# Change in volume per atom and density of states near the Fermi level of bismuth-doped crystals

Listed below are 12 bismuth-doped crystals together with their change in volume per atom and density of states near the Fermi level. All values were calculated with PBE using the unnamed code.

```
crystal,crystal structure,defect,change in volume (%),DOS within 0.4 eV of the Fermi level (states/eV per atom)
ZrCo6Ge6,P6/mmm,"Bi-doped, cell of 39 atoms",2.35,0.77
Hf3TiN2,Cc,"Bi-doped, cell of 36 atoms",1.96,0.53
TaWMoN3,R3,"Bi-doped, +0.75% biaxial strain in the (0001) plane, cell of 24 atoms",3.09,0.44
HfTi5N6,C2/m,"Bi-doped, cell of 36 atoms",4.11,0.42
TaWN2,Pmm2,"Bi-doped, cell of 24 atoms",4.14,0.35
Ni8Si3Ge5,Pm,"Bi-doped, cell of 32 atoms",3.08,0.35
CoSi2,fluorite,"Bi-doped, cell of 24 atoms",5.12,0.35
Zr7HfN8,C2/m,"Bi-doped, cell of 32 atoms",2.37,0.35
Ta2Nb3C5,R-3m,"Bi-doped, cell of 40 atoms",2.35,0.32
Pt8Si5Ge3,Pm,"Bi-doped, cell of 32 atoms",2.86,0.31
BaSrSi4,P-3m1,"Bi-doped, cell of 24 atoms",3.94,0.28
SiGe6C,P3m1,"Bi-doped, cell of 32 atoms",3.03,0.14
```

The density of states near the Fermi level of Bi-doped ZrCo6Ge6, 0.77 states/eV per atom, is the highest value in the table. At the other end, 0.14 states/eV per atom is obtained for Bi-doped SiGe6C. In this table, density of states near the Fermi level and change in volume per atom do not appear to be related in any clear way. Averaged over the 5 crystals that contain silicon, the density of states near the Fermi level is 0.29 states/eV per atom. For the remaining crystals, the average is 0.45 states/eV per atom.